This table collects the calculated distance to the site's neighbours and change in volume per atom of 13 point defects in crystals that contain oxygen. The unnamed code serves for all calculations, which use r2SCAN+D4.

```
crystal   crystal structure                      defect  mean distance to neighbours (Å)  change in volume (%)
SiO2               P4_12_12   C-doped, cell of 48 atoms                           1.3898                -4.906
MgCu2O3                Pmmn                     16.7% C                           2.0838                -0.554
ZnSiO3                 Ibam  Mg-doped, cell of 40 atoms                           1.9228                -0.054
Ag2O3                  Fdd2                    12.5% In                           2.1472                 0.625
Ag3SO4F               P-43m  Cd-doped, cell of 36 atoms                           2.3169                 0.705
In2O3                  R-3c                      25% Au                           2.2211                 1.054
Sr2Cu3O5               Cmmm  In-doped, cell of 40 atoms                           2.0644                 2.040
BaCu2O2            I4_1/amd  Cd-doped, cell of 30 atoms                           2.2592                 2.044
Na3ClO                Pm-3m  Te-doped, cell of 40 atoms                           3.1763                 2.156
Ca2SiO4              I4/mmm                    2.78% Se                           2.2012                 4.632
Li2O           antifluorite  Cd-doped, cell of 48 atoms                           2.2845                 5.948
Ca3SiO                 Imma   P-doped, cell of 30 atoms                           2.5911                 7.077
LiO                P6_3/mmc   K-doped, cell of 32 atoms                           2.2908                11.525
```

- The distance to the site's neighbours and the change in volume per atom follow a common trend: where the distance to the site's neighbours is larger, the change in volume per atom is usually larger too.
- Cd-doped Ag3SO4F and Ca2SiO4 with 2.78% Se illustrate a departure: the distance to the site's neighbours is 2.3169 Å for Cd-doped Ag3SO4F and 2.2012 Å for Ca2SiO4 with 2.78% Se, but the change in volume per atom of Cd-doped Ag3SO4F (0.705 %) is smaller than that of Ca2SiO4 with 2.78% Se (4.632 %).
- Te-doped Na3ClO and K-doped LiO form another exception. Te-doped Na3ClO has the larger distance to the site's neighbours (3.1763 Å versus 2.2908 Å), yet its change in volume per atom is smaller (2.156 % versus 11.525 %).
- Cd-doped BaCu2O2 and K-doped LiO show that a similar distance to the site's neighbours (2.2592 Å, 2.2908 Å) does not imply a similar change in volume per atom (2.044 %, 11.525 %).
- The largest change in volume per atom belongs to K-doped LiO (11.525 %) and the smallest change in volume per atom to C-doped SiO2 (-4.906 %).